## Table of density and volume per atom for crystals that contain carbon

This page collects 12 crystals that contain carbon together with their density and volume per atom, which we calculated with PBEsol using GPAW. The mean atomic mass in the table was not calculated but simply worked out from each formula.

| crystal | density (g/cm³) | mean atomic mass (u) | volume per atom (Å³) |
|---|---|---|---|
| NaSeCN (R3m) | 2.48 | 31.99 | 21.45 |
| Sn2PbC3 (P3m1) | 8.01 | 80.11 | 16.60 |
| Si6Ge3C (Cm) | 3.53 | 39.84 | 18.72 |
| Hf6TaNbC8 (C2/m) | 12.53 | 90.06 | 11.93 |
| Si2Ge2SnC (I-4m2) | 4.86 | 55.36 | 18.93 |
| TiTaC2 (Fd-3m) | 10.02 | 63.21 | 10.48 |
| TaNbC2 (R3m) | 8.99 | 74.47 | 13.76 |
| Sc3InC (Pm-3m) | 4.77 | 52.34 | 18.21 |
| Sc3AlC (Pm-3m) | 3.24 | 34.77 | 17.84 |
| Si7C (C2/m) | 2.33 | 26.08 | 18.61 |
| W6C5 (C2/m) | 16.29 | 105.74 | 10.78 |
| Si5SnPbC5 (P3m1) | 5.24 | 43.87 | 13.90 |

The largest volume per atom in the table belongs to NaSeCN (21.45 Å³), and the smallest to TiTaC2 (10.48 Å³). Sorting the table by density shows the volume per atom mostly falling, so crystals with a higher density usually have a smaller volume per atom. The tendency does not hold for Si2Ge2SnC and Sc3AlC. Although the density of Si2Ge2SnC is higher (4.86 g/cm³ against 3.24 g/cm³), its volume per atom is larger than that of Sc3AlC (18.93 Å³ against 17.84 Å³). Density is the mean atomic mass divided by the volume per atom, so the higher density of Si2Ge2SnC compared with Sc3AlC, despite its larger volume per atom, comes down to heavier atoms: 55.36 u on average for Si2Ge2SnC against 34.77 u for Sc3AlC. Averaged over the 3 crystals that contain tantalum, the volume per atom is 12.06 Å³, compared with 17.23 Å³ for the rest. Whether all of these crystals can be made is not something these calculations can answer, and some of them exist only on paper.